Maximum atomic spin moment and maximum shift of a host atom of point defects in crystals that contain gallium

The table lists the maximum atomic spin moment and maximum shift of a host atom of 16 point defects in crystals that contain gallium. All values were calculated with PBEsol in VASP 6.6.1.

```
crystal,crystal structure,defect,max. spin moment of an atom (μB),max. shift of a host atom (Å)
GaP,R-3m,"Ga-on-P antisite, +0.75% biaxial strain in the (0001) plane, cell of 28 atoms",0.001,0.1
MgGa2O4,R3m,"Mg vacancy (4-fold site), cell of 27 atoms",0.450,0.1
MgGaInO4,R3m,"Mg vacancy, cell of 27 atoms",0.366,0.2
ScGaCu2O4,P-3m1,"Sc vacancy, cell of 31 atoms",0.216,0.2
GaCuO2,R-3m,"Ga vacancy, cell of 27 atoms",0.269,0.2
AlGa5N6,P31m,"Ga vacancy (site 1 of 2), cell of 35 atoms",0.443,0.2
GaN,wurtzite,"Ga vacancy, cell of 35 atoms",0.441,0.2
ScAl6GaN8,C2/m,"N vacancy (next to 4 Al, 1 Ga and 1 Sc), cell of 47 atoms",0.320,0.2
GaInN2,Pmc2_1,"In vacancy, cell of 31 atoms",0.425,0.2
MgAlGaO4,Imma,"Al vacancy, cell of 27 atoms",0.393,0.3
Al2GaB3N6,Cm,"N vacancy (next to 2 Al and 2 B), cell of 35 atoms",0.181,0.3
Al4GaInN6,Cm,"Al vacancy (site 4 of 4), cell of 35 atoms",0.445,0.3
GaIn3O6,R3,"In vacancy (site 2 of 3), cell of 39 atoms",0.408,0.3
MgScGaO4,R3m,"Sc vacancy, cell of 27 atoms",0.518,0.4
GaBP2,P3m1,"P vacancy (next to 3 B and 1 Ga), cell of 35 atoms",0.085,0.6
Ga2AsP,R3m,"P vacancy, cell of 27 atoms",0.071,0.7
```

Sort the crystals by maximum shift of a host atom. The maximum atomic spin moment then rises and falls without a clear trend. Split the table in two. The 3 crystals that contain phosphorus have a mean maximum atomic spin moment of 0.052 μB. The rest have 0.375 μB. Of all the crystals, the Sc vacancy in MgScGaO4 has the largest maximum atomic spin moment. It is 0.518 μB. At the other end stands the Ga-on-P antisite in GaP, with 0.001 μB.